Films with (100) faces that contain copper: work function, surface energy and density of states near the Fermi level

The table below lists the work function, surface energy and density of states near the Fermi level of 7 films with (100) faces that contain copper, all calculated with r2SCAN in VASP.

```
crystal	crystal structure	film	work function (eV)	surface energy (J/m²)	DOS within 0.2 eV of the Fermi level (states/eV per atom)
Cu3SbSe4(100)	I-42m	5.6 Å	5.354	0.570	0.460
Ni2Cu5(100)	C2/m	12.4 Å	4.558	1.954	0.592
AlCu(100)	C2/m	3.8 Å	4.376	1.397	0.490
SrCu2Sb2(100)	P4/nmm	9.1 Å	4.081	0.645	0.420
AlCuAg(100)	I4mm	6.3 Å	3.962	1.434	0.383
SrCu2As2(100)	I4/mmm	6.2 Å	3.836	0.913	0.367
Sr2FeCuSO3(100)	P4/nmm	9.6 Å	3.318	0.945	0.112
```

As a rule, though with exceptions, the work function is larger where the density of states near the Fermi level is higher. Compare Ni2Cu5(100) and Cu3SbSe4(100): Ni2Cu5(100) has a density of states near the Fermi level of 0.592 states/eV per atom and Cu3SbSe4(100) one of 0.460 states/eV per atom, so Ni2Cu5(100) has the higher density of states near the Fermi level. Its work function is smaller, though: 4.558 eV for Ni2Cu5(100), 5.354 eV for Cu3SbSe4(100). The work function runs from 3.318 eV for Sr2FeCuSO3(100) up to 5.354 eV for Cu3SbSe4(100). The 3 crystals that contain strontium have a mean work function of 3.745 eV, the others one of 4.562 eV.